Maximum shift of a host atom, outward shift of the neighbours and density of states near the Fermi level across point defects in crystals that contain silicon, computed values

Each of the 13 point defects in crystals that contain silicon in the table was calculated with LDA in GPAW, and the columns give the maximum shift of a host atom, outward shift of the neighbours and density of states near the Fermi level that came out.

```json
[
  {"crystal": "Y2Ti2SiGe", "crystal structure": "P4mm", "defect": "Ti vacancy, cell of 23 atoms", "max. shift of a host atom (Å)": 0.13, "mean outward shift of neighbours (Å)": -0.03, "DOS within 0.4 eV of the Fermi level (states/eV per atom)": 1.2},
  {"crystal": "CrCo2Si", "crystal structure": "Heusler", "defect": "Co vacancy, cell of 31 atoms", "max. shift of a host atom (Å)": 0.17, "mean outward shift of neighbours (Å)": -0.10, "DOS within 0.4 eV of the Fermi level (states/eV per atom)": 0.8},
  {"crystal": "HfTi3Si8", "crystal structure": "C222", "defect": "Ti vacancy (site 1 of 2), cell of 23 atoms", "max. shift of a host atom (Å)": 0.14, "mean outward shift of neighbours (Å)": -0.04, "DOS within 0.4 eV of the Fermi level (states/eV per atom)": 0.4},
  {"crystal": "NbW2MoSi8", "crystal structure": "P2/m", "defect": "Si vacancy (next to 2 Mo, 5 Si and 3 W), cell of 23 atoms", "max. shift of a host atom (Å)": 0.14, "mean outward shift of neighbours (Å)": -0.03, "DOS within 0.4 eV of the Fermi level (states/eV per atom)": 0.4},
  {"crystal": "WMoSi3Ge", "crystal structure": "P4mm", "defect": "W-on-Si antisite (next to 4 Ge, 4 Mo, 1 Si and 1 W), cell of 24 atoms", "max. shift of a host atom (Å)": 0.03, "mean outward shift of neighbours (Å)": 0.02, "DOS within 0.4 eV of the Fermi level (states/eV per atom)": 0.3},
  {"crystal": "NiSi2", "crystal structure": "fluorite", "defect": "Si-on-Ni antisite, cell of 24 atoms", "max. shift of a host atom (Å)": 0.08, "mean outward shift of neighbours (Å)": 0.08, "DOS within 0.4 eV of the Fermi level (states/eV per atom)": 0.3},
  {"crystal": "SiGe10Sn", "crystal structure": "Pm", "defect": "Ge vacancy (site 10 of 10), cell of 23 atoms", "max. shift of a host atom (Å)": 1.97, "mean outward shift of neighbours (Å)": -0.46, "DOS within 0.4 eV of the Fermi level (states/eV per atom)": 0.2},
  {"crystal": "Si7Ge6C", "crystal structure": "Cm", "defect": "Ge vacancy (site 2 of 6), cell of 27 atoms", "max. shift of a host atom (Å)": 2.01, "mean outward shift of neighbours (Å)": -0.57, "DOS within 0.4 eV of the Fermi level (states/eV per atom)": 0.2},
  {"crystal": "Si3Ge2C", "crystal structure": "P3m1", "defect": "Ge-on-Si antisite (next to 4 Ge), cell of 24 atoms", "max. shift of a host atom (Å)": 0.04, "mean outward shift of neighbours (Å)": 0.03, "DOS within 0.4 eV of the Fermi level (states/eV per atom)": 0.1},
  {"crystal": "Si2GeC", "crystal structure": "Cm", "defect": "C vacancy (site 1 of 3), cell of 35 atoms", "max. shift of a host atom (Å)": 1.19, "mean outward shift of neighbours (Å)": -0.20, "DOS within 0.4 eV of the Fermi level (states/eV per atom)": 0.1},
  {"crystal": "ZnSiAsP", "crystal structure": "R3m", "defect": "As-on-P antisite, cell of 28 atoms", "max. shift of a host atom (Å)": 0.08, "mean outward shift of neighbours (Å)": 0.07, "DOS within 0.4 eV of the Fermi level (states/eV per atom)": 0.1},
  {"crystal": "Si2GeSn", "crystal structure": "P3m1", "defect": "Sn-on-Si antisite (next to 3 Ge and 1 Si), cell of 32 atoms", "max. shift of a host atom (Å)": 0.15, "mean outward shift of neighbours (Å)": 0.14, "DOS within 0.4 eV of the Fermi level (states/eV per atom)": 0.1},
  {"crystal": "SiGe6Sn", "crystal structure": "P3m1", "defect": "Ge-on-Sn antisite, cell of 32 atoms", "max. shift of a host atom (Å)": 0.14, "mean outward shift of neighbours (Å)": -0.11, "DOS within 0.4 eV of the Fermi level (states/eV per atom)": 0.1}
]
```

Sorted from the largest outward shift of the neighbours to the smallest outward shift of the neighbours, the list starts with the Sn-on-Si antisite in Si2GeSn at 0.14 Å and ends with the Ge vacancy in Si7Ge6C at -0.57 Å. There is a tendency in the table: a larger maximum shift of a host atom mostly comes with a smaller outward shift of the neighbours.

An example that breaks the trend is the Sn-on-Si antisite in Si2GeSn, which has a larger maximum shift of a host atom than the Ti vacancy in Y2Ti2SiGe (0.15 Å and 0.13 Å) but an outward shift of the neighbours that is larger (0.14 Å and -0.03 Å). The mean outward shift of the neighbours is -0.25 Å among the 3 crystals that contain carbon and -0.05 Å among the rest.